This table collects calculated density and volume per atom for 8 crystals of space group C2/m. The method throughout is HSE12s, and the program is the unnamed code. Unlike the other columns, the mean atomic mass was not calculated but simply taken from the formula.

| crystal | density (g/cm³) | mean atomic mass (u) | volume per atom (Å³) |
|---|---|---|---|
| CaAu2Sn2 | 9.073 | 134 | 24.58 |
| CaCu2Sn2 | 6.210 | 81 | 21.64 |
| GaWS4 | 5.496 | 64 | 19.22 |
| AlWS4 | 4.974 | 57 | 18.86 |
| Al5Ag | 4.042 | 40 | 16.62 |
| Al5Ni | 3.648 | 32 | 14.69 |
| Al5Cu | 3.529 | 33 | 15.56 |
| TiAl5 | 3.136 | 30 | 16.13 |

As a rule, crystals with a higher mean atomic mass also have a higher density, though the tendency is not strict. Al5Cu and Al5Ni show an exception. The mean atomic mass is higher for Al5Cu (33 u, against 32 u for Al5Ni), yet the density of Al5Cu is lower: 3.529 g/cm³ against 3.648 g/cm³. The lower density of Al5Cu compared with Al5Ni, despite its heavier atoms, comes from the space each atom occupies: 15.56 Å³ for Al5Cu, against 14.69 Å³ for Al5Ni. Averaged over the 5 crystals that contain aluminium, the density is 3.866 g/cm³, compared with 6.926 g/cm³ for the rest.